## A table of crystals of two elements with their density of states near the Fermi level and Fermi velocity

The table below lists the density of states near the Fermi level and Fermi velocity of 13 crystals of two elements, as calculated with PBE in GPAW. The geometries were not optimized anew: they had been relaxed beforehand with PBE+D3(BJ). The mean atomic mass requires no calculation of the kind described above, since it is fixed by the formula.

\begin{tabular}{lrrr}
\hline
crystal & mean atomic mass (u) & DOS within 0.2 eV of the Fermi level (states/eV per atom) & mean Fermi velocity (×10⁵ m/s) \\
\hline
PtPb2 (P-3m1) & 203.16 & 0.46 & 9.7 \\
PtSn2 (P-3m1) & 144.17 & 0.45 & 9.5 \\
PtAs2 (P-3m1) & 114.97 & 0.41 & 10.5 \\
NiTe2 (CdI2 type) & 104.63 & 0.53 & 6.1 \\
WN (I4/mmm) & 98.92 & 0.41 & 3.7 \\
FeTe (P4/nmm) & 91.72 & 0.69 & 3.1 \\
TaS2 (R3m) & 81.69 & 0.73 & 2.8 \\
WS3 (ReO3 type) & 70.00 & 0.65 & 5.2 \\
TiSe2 (CdI2 type) & 68.60 & 0.31 & 4.2 \\
MoN (I4/mmm) & 54.98 & 0.48 & 4.6 \\
NbS2 (R3m) & 52.34 & 0.86 & 2.5 \\
CrN (I4/mmm) & 33.00 & 0.62 & 3.2 \\
TiN (I4/mmm) & 30.94 & 0.60 & 3.8 \\
\hline
\end{tabular}

A higher Fermi velocity is generally accompanied by a lower density of states near the Fermi level in this table. One exception is NiTe2. Its Fermi velocity of 6.1 ×10⁵ m/s exceeds the 3.7 ×10⁵ m/s of WN, while its density of states near the Fermi level, at 0.53 states/eV per atom, is higher than that of WN, at 0.41 states/eV per atom. Consider the series CrN 0.62 states/eV per atom, MoN 0.48 states/eV per atom, WN 0.41 states/eV per atom. Only one element is exchanged, moving down a group, and the density of states near the Fermi level decreases with every step. The 3 crystals that contain sulfur have a mean density of states near the Fermi level of 0.75 states/eV per atom, the others one of 0.50 states/eV per atom. Among these crystals, NbS2 has the highest density of states near the Fermi level and TiSe2 the lowest.